**Computed elastic constant C13, elastic constant C12, elastic constant C33 and minimum optical phonon frequency for crystals of three elements**

Listed below are 11 crystals of three elements together with their elastic constant C13, elastic constant C12, elastic constant C33 and minimum optical phonon frequency. These values were obtained from calculations with PET-OMat-S performed in UPET 0.3.1.

| crystal | structure | C13 (GPa) | C12 (GPa) | C33 (GPa) | min. optical phonon at Γ (cm⁻¹) |
|---|---|---|---|---|---|
| NaPbSb | P4/nmm | 20 | 17.57 | 34.4 | 35.7 |
| ScNbSn4 | I422 | 25 | 65.20 | 120.6 | 64.3 |
| Sn2PbC3 | P3m1 | 40 | 54.15 | 239.5 | 66.0 |
| CrCuTe2 | P-3m1 | 53 | 52.94 | 75.1 | 58.0 |
| YAl3Ag2 | P6/mmm | 60 | 65.57 | 157.8 | 67.5 |
| CoNi6Pd | R-3m | 107 | 152.00 | 351.8 | 63.3 |
| Ga2CuPt | P4/mmm | 110 | 118.29 | 199.0 | 60.6 |
| ErNbC2 | R-3m | 120 | 100.02 | 364.4 | 123.7 |
| Al3Cu2Ir | P4/mmm | 133 | 149.36 | 195.8 | 97.0 |
| Nb3AlRu2 | P4/mmm | 148 | 90.28 | 213.3 | 83.8 |
| ZrTaC2 | R-3m | 156 | 133.07 | 474.0 | 142.6 |

- A tendency was apparent for the elastic constant C13 to be higher in crystals whose minimum optical phonon frequency was higher.
- A comparison of Sn2PbC3 and Ga2CuPt gave a contrary result: Sn2PbC3 had a higher minimum optical phonon frequency (66.0 cm⁻¹, against 60.6 cm⁻¹ for Ga2CuPt), but its elastic constant C13 was lower (40 GPa, against 110 GPa).
- Another exception involved ScNbSn4 and CrCuTe2. Although ScNbSn4 had the higher minimum optical phonon frequency, at 64.3 cm⁻¹ against 58.0 cm⁻¹ for CrCuTe2, its elastic constant C13 of 25 GPa was lower than the 53 GPa found for CrCuTe2.